### A survey of densities of states near the Fermi level in crystals that contain silicon

Listed below are 11 crystals that contain silicon together with their densities of states near the Fermi level, as calculated with PBE in FLEUR MaX-R8.1. These calculations start from structures previously relaxed with PBEsol. The mean atomic mass is included for reference. It comes from the formula, not from the calculations.

| crystal | structure | mean atomic mass (u) | DOS within 0.2 eV of the Fermi level (states/eV per atom) |
|---|---|---|---|
| Pt6SiGe2 | P-6 | 149.3 | 0.20 |
| InAg6Si | P4/mmm | 98.8 | 0.27 |
| NiPdPt2Si2Ge2 | Pm | 94.6 | 0.29 |
| ZrPtSi4 | Amm2 | 66.4 | 0.47 |
| BaSi2 | P-3m1 | 64.5 | 0.38 |
| Ti2WMoSi4 | Pmm2 | 61.0 | 0.43 |
| Ti3TaSi3Ge | Pmm2 | 60.2 | 0.60 |
| NbMoSi4 | Cmmm | 50.2 | 0.28 |
| CoNiSi | P3m1 | 48.6 | 0.73 |
| Co2NiSi6 | I4/mmm | 38.3 | 0.24 |
| CoNi2Si6 | P-3m1 | 38.3 | 0.17 |

In this table, the density of states near the Fermi level and the mean atomic mass show no clear relation to each other. The density of states near the Fermi level spans a range from 0.17 states/eV per atom for CoNi2Si6 to 0.73 states/eV per atom for CoNiSi.